**Calculated electron affinity, mean nearest-neighbour distance, ionisation energy and band gap for films that contain cadmium**

This table gathers the electron affinity, mean nearest-neighbour distance, ionisation energy and band gap of 6 films that contain cadmium, all computed at the r2SCAN level with the unnamed code.

\begin{tabular}{lrrrrrr}
\hline
crystal & crystal structure & film & electron affinity (eV) & mean nearest-neighbour distance (Å) & ionisation energy (eV) & band gap (eV) \\
\hline
CdCN2(11-20) & R-3m & 5.3 Å & 2.60 & 1.47 & 5.1 & 2.52 \\
ZnCdSe2(11-20) & R3m & 6.2 Å & 3.82 & 2.46 & 5.9 & 2.09 \\
Zn2CdSe3(10-10) & P6\_3mc & 10.6 Å & 4.03 & 2.45 & 5.8 & 1.78 \\
Cd5TeSeS3(11-20) & R3m & 8.5 Å & 4.10 & 2.54 & 5.9 & 1.80 \\
Cd5SeS4(11-20) & R3m & 8.5 Å & 4.18 & 2.50 & 6.2 & 2.02 \\
Cd4HgTe4Se(010) & Imm2 & 11.4 Å & 4.34 & 2.74 & 5.5 & 1.13 \\
\hline
\end{tabular}

Broadly speaking, electron affinity and mean nearest-neighbour distance increase together in this table. The tendency does not hold everywhere. For Zn2CdSe3(10-10), the electron affinity is 4.03 eV, above the 3.82 eV of ZnCdSe2(11-20), but the mean nearest-neighbour distance of Zn2CdSe3(10-10), 2.45 Å, is smaller than that of ZnCdSe2(11-20), 2.46 Å.